Table of band gaps for crystals of space group Fddd

The following entries cover 6 crystals of space group Fddd. Their band gaps are calculated values, obtained with LAK in VASP 6.6.1. Structural relaxation had been carried out earlier with PBE. The mean atomic mass is not a calculated result but follows directly from the formula.

| crystal | mean atomic mass (u) | band gap (eV) |
|---|---|---|
| Na2SeO4 | 27 | 3.985 |
| Ag2SO4 | 45 | 1.694 |
| K2TaAgS4 | 62 | 2.871 |
| Rb2Pd3S4 | 69 | 1.600 |
| Rb2Pd3Se4 | 90 | 1.205 |
| Rb2Pd3Te4 | 111 | 0.688 |

The band gap ranges from 0.688 eV for Rb2Pd3Te4 to 3.985 eV for Na2SeO4. A higher mean atomic mass generally goes with a smaller band gap in this table, with some exceptions. The tendency does not hold for K2TaAgS4 and Ag2SO4. With a mean atomic mass of 62 u, K2TaAgS4 exceeds Ag2SO4 (45 u), while its band gap of 2.871 eV is larger than the 1.694 eV of Ag2SO4. The 3 crystals that contain palladium have a mean band gap of 1.164 eV, against 2.850 eV for the others.